The following table holds results for 13 crystals that contain gold, namely their transverse speed of sound and mean nearest-neighbour distance. These were computed with PBEsol in Quantum ESPRESSO 7.5. The mean atomic mass follows from the formula of each crystal, so it is known before any calculation is run.

| crystal | transverse speed of sound (km/s) | mean nearest-neighbour distance (Å) | mean atomic mass (u) |
|---|---|---|---|
| AuSb2 (Pa-3) | 1.70 | 2.7675 | 147 |
| Nb7Au (Im-3m) | 2.67 | 2.8204 | 106 |
| CsAu (CsCl type) | 1.04 | 3.5973 | 165 |
| Cu6AuPt (Fm-3m) | 2.36 | 2.6041 | 97 |
| KAu3Se2 (P-3m1) | 0.99 | 2.6423 | 131 |
| Au3Pt (Cu3Au type) | 1.16 | 2.8524 | 196 |
| Au3Rh (Cu3Au type) | 1.36 | 2.8319 | 173 |
| ZrAlAu (half-Heusler) | 2.59 | 2.7056 | 105 |
| Mg4AuRh3 (Im-3m) | 2.64 | 2.6961 | 75 |
| MgAu (CsCl type) | 1.77 | 2.8200 | 111 |
| HfAlAu (half-Heusler) | 2.38 | 2.6900 | 134 |
| AuPt3 (Cu3Au type) | 1.76 | 2.7952 | 196 |
| BaAuSb (P6_3/mmc) | 1.88 | 3.0251 | 152 |

- Of the crystals in the table, Nb7Au has the highest transverse speed of sound, at 2.67 km/s, and KAu3Se2 has the lowest, at 0.99 km/s.
- In this table, a higher transverse speed of sound mostly goes along with a lower mean atomic mass.
- KAu3Se2 and AuPt3 are one counterexample. The transverse speed of sound of AuPt3 (1.76 km/s) is higher than that of KAu3Se2 (0.99 km/s), but the mean atomic mass of AuPt3 (196 u) is higher than that of KAu3Se2 (131 u).
- Although MgAu and AuPt3 are close in transverse speed of sound (1.77 km/s and 1.76 km/s), their mean atomic mass is clearly not the same, at 111 u for MgAu and 196 u for AuPt3.